The surface energy and band gap reported here for 8 films with (001) faces that contain cadmium are calculated values. They were obtained with GPAW, using r2SCAN.

```
crystal,crystal structure,film,surface energy (J/m²),band gap (eV)
Cd(001),I4/mmm,10.1 Å,0.9,0.0
Cd4HgO5(001),I4/m,9.4 Å,0.7,0.0
Cd3Se2S(001),Immm,5.9 Å,0.7,0.0
CdO(001),rock salt,9.4 Å,0.8,0.2
CdSb(001),Pbca,8.5 Å,0.3,1.0
Cd2P3I(001),C2/c,3.7 Å,0.4,1.5
Na4ZnCdS4(001),I222,21.8 Å,0.3,2.7
CdCl2(001),Pnnm,9.7 Å,0.4,3.1
```

The band gaps and surface energies in the table are broadly anticorrelated: crystals with a larger band gap mostly show a lower surface energy. One deviation from the trend is found when CdCl2(001) is compared with CdSb(001): with a larger band gap (3.1 eV against 1.0 eV), CdCl2(001) nevertheless has a surface energy that is higher (0.4 J/m² against 0.3 J/m²).